The table lists surface energy and mean nearest-neighbour distance for 8 films with (100) faces. All values were calculated with PET-OMAD-S in UPET.

| crystal | crystal structure | film | surface energy (J/m²) | mean nearest-neighbour distance (Å) |
|---|---|---|---|---|
| In5Sb2As3(100) | I-4m2 | 6.7 Å | 0.492 | 2.6927 |
| BaAl4(100) | I4/mmm | 6.9 Å | 0.792 | 2.8211 |
| BaMgAgGe2(100) | I-4m2 | 9.0 Å | 0.827 | 2.7386 |
| TiPtSi2(100) | Pmn2_1 | 6.0 Å | 1.327 | 2.4842 |
| WMoN2(100) | Imm2 | 8.6 Å | 1.971 | 2.0965 |
| Ti2Mo2CN(100) | I-4m2 | 6.3 Å | 2.116 | 2.0143 |
| Rh4Ru3(100) | C2/m | 13.4 Å | 2.810 | 2.5968 |
| HfTiN2(100) | P4/nmm | 6.3 Å | 2.847 | 2.0557 |

Mostly, the mean nearest-neighbour distance is smaller in crystals whose surface energy is higher. Rh4Ru3(100) and WMoN2(100) go against this. Rh4Ru3(100) has the higher surface energy (2.810 J/m² against 1.971 J/m²), yet its mean nearest-neighbour distance is larger: 2.5968 Å against 2.0965 Å. The surface energy of Rh4Ru3(100) (2.810 J/m²) hardly differs from that of HfTiN2(100) (2.847 J/m²). Their mean nearest-neighbour distance, at 2.5968 Å and 2.0557 Å, differs a good deal.